For 8 crystals that contain nitrogen, the mean nearest-neighbour distance and density were calculated with PET-OMAD-S using UPET. The results are collected in the following table. The mean atomic mass is obtained from the composition and does not depend on the calculations.

| crystal | structure | mean nearest-neighbour distance (Å) | density (g/cm³) | mean atomic mass (u) |
|---|---|---|---|---|
| Hf5TiN6 | P4/mmm | 2.196 | 12.79 | 85.36 |
| Ba2NCl | R-3m | 2.898 | 4.98 | 81.03 |
| RbHfCuN2 | P-4m2 | 2.269 | 6.57 | 71.10 |
| TaNb3CN3 | Pmm2 | 2.212 | 9.87 | 64.21 |
| YAlInN3 | P3m1 | 2.230 | 6.45 | 45.45 |
| Ga3In2BN6 | P3m1 | 1.881 | 6.25 | 44.47 |
| TiNbN2 | I4_1/amd | 2.113 | 7.05 | 42.20 |
| Mg2GeSnN4 | Pc | 1.967 | 4.78 | 37.00 |

Crystals with a larger mean nearest-neighbour distance tend to have a higher mean atomic mass as well, although the relation is not strict. Not every pair follows the trend, however. RbHfCuN2 has a larger mean nearest-neighbour distance than Hf5TiN6, with 2.269 Å compared with 2.196 Å, but its mean atomic mass of 71.10 u is lower than the 85.36 u of Hf5TiN6.

Although the mean nearest-neighbour distance is almost identical for Hf5TiN6 (2.196 Å) and YAlInN3 (2.230 Å), the mean atomic mass is 85.36 u for the former and 45.45 u for the latter. At the two ends of the range in mean nearest-neighbour distance are Ga3In2BN6, with 1.881 Å, and Ba2NCl, with 2.898 Å.

Calculations of this kind do not establish whether all of these crystals can be synthesised, and some of them exist only on paper.